### Log entry: formation energy and band gap of crystals of space group P-6m2 that contain bismuth

Calculated values, r2SCAN+D3(BJ) in the unnamed plane-wave code: formation energy and band gap for 6 crystals of space group P-6m2 that contain bismuth, one row per crystal. Mean atomic masses follow from the formulas alone.

| crystal | mean atomic mass (u) | formation energy (eV/atom) | band gap (eV) |
|---|---|---|---|
| K3Au3Bi2 | 140.8 | −0.07 | 0.000 |
| K3Ag3Bi2 | 107.4 | −0.01 | 0.000 |
| K3In3Bi2 | 110.0 | −0.15 | 0.000 |
| K3Na3Bi2 | 75.5 | −0.48 | 0.398 |
| K3Li3Bi2 | 69.5 | −0.40 | 0.646 |
| LiBiO2 | 62.0 | −1.45 | 1.365 |

I see a tendency for the band gap to be smaller where the mean atomic mass is higher.